Below are 12 films that contain aluminium. For each one the table gives the surface energy and mean nearest-neighbour distance, as calculated with PET-OMat-S in UPET.

```
crystal,crystal structure,film,surface energy (J/m²),mean nearest-neighbour distance (Å)
TiNbAl2Ru(110),I4mm,6.5 Å,1.7,2.61
Hf2Al3(100),Fdd2,7.1 Å,1.7,2.74
TiAlN2(11-20),P3m1,7.9 Å,1.6,1.88
Al2CO(100),Ima2,7.9 Å,1.5,1.88
Al3CuRu(110),I4mm,4.4 Å,1.3,2.58
TiAl6Ni(010),C2/m,3.9 Å,1.3,2.54
Al12W(001),Im-3,3.8 Å,1.2,2.69
AlB2AsP2(11-20),P3m1,7.0 Å,0.9,2.02
AlCu(100),C2/m,12.9 Å,0.7,2.58
LaMgAlAu(110),F-43m,7.6 Å,0.7,2.96
AlIn2P3(11-20),P3m1,6.2 Å,0.7,2.45
AlAgHg2S4(100),I-42m,14.4 Å,0.3,2.36
```

Knowing the mean nearest-neighbour distance of a crystal in this set tells you little about its surface energy. A similar mean nearest-neighbour distance does not guarantee a similar surface energy. For TiNbAl2Ru(110) the values are 2.61 Å and 1.7 J/m², for AlCu(100) they are 2.58 Å and 0.7 J/m².